The table lists the effective electron mass, effective hole mass and minimum direct gap of 8 crystals of three elements, calculated with rVV10 in VASP 6.6.1. Relaxation of the crystal structures had been done with r2SCAN before the present calculations. Mean atomic masses are given by the formula of each crystal and are not calculated results.

| crystal | structure | electron mass (mₑ) | hole mass (mₑ) | minimum direct gap (eV) | mean atomic mass (u) |
|---|---|---|---|---|---|
| Ga2InP3 | I-4m2 | 0.082 | 0.2 | 1.0 | 57.9 |
| Li7NbO6 | R3 | 2.538 | 1.2 | 4.1 | 17.0 |
| Zn2SeS | P3m1 | 0.119 | 0.3 | 1.2 | 60.4 |
| Mg4As2Se | P-6m2 | 0.109 | 0.5 | 0.6 | 46.6 |
| TiNiGe | half-Heusler | 0.922 | 0.9 | 1.3 | 59.7 |
| ZrSnO3 | P4mm | 0.350 | 0.5 | 2.1 | 51.6 |
| TiZnN2 | P3m1 | 1.695 | 0.4 | 1.3 | 35.3 |
| TiCdN2 | P3m1 | 0.273 | 0.4 | 0.6 | 47.1 |

Crystals with a larger effective hole mass tend to have a larger effective electron mass as well, though not without exception. The tendency does not hold for Mg4As2Se and TiZnN2. Although Mg4As2Se has a larger effective hole mass (0.5 mₑ, compared with 0.4 mₑ), its effective electron mass is smaller: 0.109 mₑ against 1.695 mₑ. With 1.2 mₑ, Li7NbO6 has the largest effective hole mass of all, while the effective hole mass of Ga2InP3, 0.2 mₑ, is the smallest in the table.